**Computed transverse speed of sound, longitudinal speed of sound and minimum direct gap of crystals of two elements**

Here you will find calculated values of the transverse speed of sound, longitudinal speed of sound and minimum direct gap for 9 crystals of two elements. The calculations were done with LDA in SIESTA 5.4.2.

| crystal | transverse speed of sound (km/s) | longitudinal speed of sound (km/s) | minimum direct gap (eV) |
|---|---|---|---|
| WO3 (P4/nmm) | 3.8 | 7.1 | 0.4 |
| BiO2 (C2/c) | 2.4 | 4.5 | 1.0 |
| GeO2 (Pa-3) | 4.9 | 8.5 | 1.0 |
| WO3 (ReO3 type) | 4.4 | 7.9 | 1.5 |
| MgS (zinc blende) | 2.9 | 6.3 | 3.4 |
| ZrO2 (P2_1/c) | 4.0 | 7.0 | 3.6 |
| MgCl2 (Pnnm) | 3.0 | 5.5 | 4.8 |
| BaF2 (fluorite) | 2.3 | 4.6 | 6.9 |
| CO2 (I-42d) | 6.3 | 10.1 | 7.9 |

There is no clear connection between the minimum direct gap and the transverse speed of sound among these crystals. For the 6 crystals in the table that contain oxygen, the minimum direct gap averages 2.6 eV, while the remaining crystals average 5.0 eV.